Below we give the volume per atom, formation energy and band gap for 12 crystals that contain zinc, as calculated with LDA in VASP. The mean atomic mass does not come from the calculations but follows directly from the formula.

```
crystal,structure,volume per atom (Å³),mean atomic mass (u),formation energy (eV/atom),band gap (eV)
Mg2Zn3CdO6,Cm,12.1,37.76,-2.05,1.00
ZnCdO2,P3m1,13.4,52.45,-1.41,0.00
MgZn3S4,Pm-3m,15.8,43.59,-0.86,0.00
Zn3SeS2,Cm,19.6,56.54,-0.81,1.71
ZnPt5Si,P4/mmm,14.7,152.69,-0.47,0.00
Zn6P3Br2Cl,P31m,21.8,56.70,-0.45,0.00
TmZn,CsCl type,20.4,117.16,-0.36,0.00
ZnHg6S7,I-4m2,23.9,106.67,-0.33,0.00
ZnPd3,R-3m,13.9,96.16,-0.26,0.00
ZnCd3Pt3Sn,Pmm2,16.9,138.32,-0.18,0.00
Zn2Si2Sb3As,C2,25.0,78.39,0.01,0.44
Zn3Tl2TeN2,P6/mmm,24.0,95.06,0.09,0.00
```

- The formation energy ranges from -2.05 eV/atom for Mg2Zn3CdO6 to 0.09 eV/atom for Zn3Tl2TeN2.
- The formation energy and the volume per atom follow a common trend: where the formation energy is higher, the volume per atom is usually larger too.
- The trend does not hold for ZnPd3 and Zn3SeS2. Although the formation energy of ZnPd3 is higher (-0.26 eV/atom against -0.81 eV/atom), its volume per atom is smaller (13.9 Å³ against 19.6 Å³).
- We find a further counterexample in ZnCd3Pt3Sn and Zn6P3Br2Cl. With -0.18 eV/atom, ZnCd3Pt3Sn has the higher formation energy, while Zn6P3Br2Cl reaches -0.45 eV/atom. The volume per atom of ZnCd3Pt3Sn, however, is smaller, at 16.9 Å³ compared with 21.8 Å³ for Zn6P3Br2Cl.
- Averaged over the 3 crystals that contain cadmium, the formation energy is -1.21 eV/atom. The other crystals give a mean of -0.38 eV/atom.